We run PBEsol+D3 calculations in SIESTA on 13 crystals that contain iodine and collect their effective hole mass, minimum direct gap and density in the table below.

```
crystal             hole mass (mₑ)  minimum direct gap (eV)  density (g/cm³)
CuI (zinc blende)             0.41                      1.6             6.21
BiIO (Pnma)                   0.86                      2.1             7.99
NaI (rock salt)               0.70                      3.9             3.96
ZnPbI4 (P3m1)                 0.66                      2.2             6.26
CsPb2I5 (I4/mcm)              0.86                      1.9             6.43
MgZnI4 (P2/m)                 0.68                      2.6             5.24
CdPbI4 (P3m1)                 0.86                      2.3             6.24
Ca2MgZnI2N2 (Cmm2)            1.86                      0.6             3.95
LiAsI4 (C2/m)                 0.85                      1.4             5.17
Li6HS2I (C2)                  1.11                      3.6             2.25
MgB2I8 (P-3m1)                0.85                      0.8             4.30
RbPb2I5 (I4/mcm)              0.83                      1.8             6.30
MgPb3I8 (P2/m)                1.04                      2.6             5.98
```

Of all these crystals, Li6HS2I shows the lowest density at 2.25 g/cm³, while BiIO reaches 7.99 g/cm³, the highest density here. In this table, density and effective hole mass don't track each other in any clear way. NaI and Ca2MgZnI2N2 have almost the same density, 3.96 g/cm³ and 3.95 g/cm³, but their effective hole mass differs clearly: 0.70 mₑ against 1.86 mₑ. Among these crystals, 5 contain lead. Their density averages 6.24 g/cm³, compared with 4.88 g/cm³ for the others.